The mean nearest-neighbour distance and density listed here for 15 crystals of space group Pmn2_1 that contain nitrogen are calculated values. We obtained them with SevenNet-l3i5 in SevenNet 0.13.0. No calculation went into the mean atomic mass. It is derived from the formula of each crystal.

\begin{tabular}{lrrr}
\hline
crystal & mean atomic mass (u) & mean nearest-neighbour distance (Å) & density (g/cm³) \\
\hline
ZrHfN & 94.57 & 2.248 & 9.828 \\
HfTiN & 80.12 & 2.147 & 9.555 \\
In2AsN & 79.64 & 2.321 & 6.112 \\
NbWCN & 75.69 & 2.203 & 11.669 \\
TaNbCN & 74.97 & 2.256 & 10.932 \\
Ga2AsN & 57.09 & 2.095 & 5.615 \\
NbMoCN & 53.72 & 2.171 & 8.294 \\
ZnSnN2 & 53.03 & 2.055 & 6.234 \\
Ga3InN4 & 47.50 & 1.986 & 6.200 \\
Zn3MoN4 & 43.51 & 1.945 & 5.767 \\
InAlN2 & 42.45 & 1.969 & 5.370 \\
Al3InN4 & 31.47 & 1.926 & 4.424 \\
GaAlN2 & 31.18 & 1.915 & 4.636 \\
ScAlN2 & 24.99 & 1.949 & 3.414 \\
AlBN2 & 16.45 & 1.644 & 3.354 \\
\hline
\end{tabular}

The density ranges from 3.354 g/cm³ for AlBN2 to 11.669 g/cm³ for NbWCN. As a rule, the density is higher where the mean atomic mass is higher. This is a tendency, not a strict law. In2AsN and NbMoCN go against this tendency. In2AsN has the higher mean atomic mass of the two (79.64 u against 53.72 u), yet its density (6.112 g/cm³) is lower than that of NbMoCN (8.294 g/cm³). In2AsN has the heavier atoms, yet it is less dense than NbMoCN. The reason is that its atoms take up more room: 21.639 Å³ per atom against 10.755 Å³. HfTiN (80.12 u) and In2AsN (79.64 u) are close in mean atomic mass, but their densities differ clearly, at 9.555 g/cm³ and 6.112 g/cm³. If you separate the 3 crystals that contain niobium from the others, their mean density is 10.298 g/cm³, against 5.876 g/cm³ for the remainder.